# Calculated Fermi velocity and density of states near the Fermi level of crystals that contain nickel

The table below lists the Fermi velocity and density of states near the Fermi level of 14 crystals that contain nickel, calculated with PW91 in FLEUR. The crystal structures were relaxed beforehand with PBE. The mean atomic mass column is taken from the formula rather than from the calculations.

\begin{tabular}{lrrrr}
\hline
crystal & structure & mean Fermi velocity (×10⁵ m/s) & mean atomic mass (u) & DOS within 0.2 eV of the Fermi level (states/eV per atom) \\
\hline
NiSi & Pmmn & 5.8 & 43.4 & 0.3 \\
AlNi & CsCl type & 6.9 & 42.8 & 0.4 \\
NiAgSn2 & P-3m1 & 7.5 & 101.0 & 0.5 \\
GaNiAgPd & Cm & 5.2 & 85.7 & 0.5 \\
NiAg2Sn & Heusler & 6.0 & 98.3 & 0.5 \\
Ni2PI & Cm & 3.6 & 68.8 & 0.7 \\
FeCoNiPd & Pmmm & 3.5 & 70.0 & 0.7 \\
MnNi & P4/mmm & 3.3 & 56.8 & 0.8 \\
FeNi3 & Cu3Au type & 2.9 & 58.0 & 0.8 \\
TiAlCoNi & P4mm & 2.6 & 48.1 & 0.8 \\
AlCoNiPt & P4mm & 2.3 & 84.9 & 1.0 \\
NiCu & C2/m & 2.4 & 61.1 & 1.1 \\
FeNi3 & C2/m & 2.5 & 58.0 & 1.2 \\
NiPtRu2 & C2/m & 3.0 & 114.0 & 1.5 \\
\hline
\end{tabular}

There is a broad tendency for a higher density of states near the Fermi level to go with a lower Fermi velocity. Compare NiAgSn2 with NiSi: the former has the higher density of states near the Fermi level, at 0.5 states/eV per atom against 0.3 states/eV per atom, but its Fermi velocity of 7.5 ×10⁵ m/s is higher than the 5.8 ×10⁵ m/s of NiSi. Averaged over the 3 crystals that contain silver, the Fermi velocity is 6.2 ×10⁵ m/s. The remaining crystals average 3.5 ×10⁵ m/s.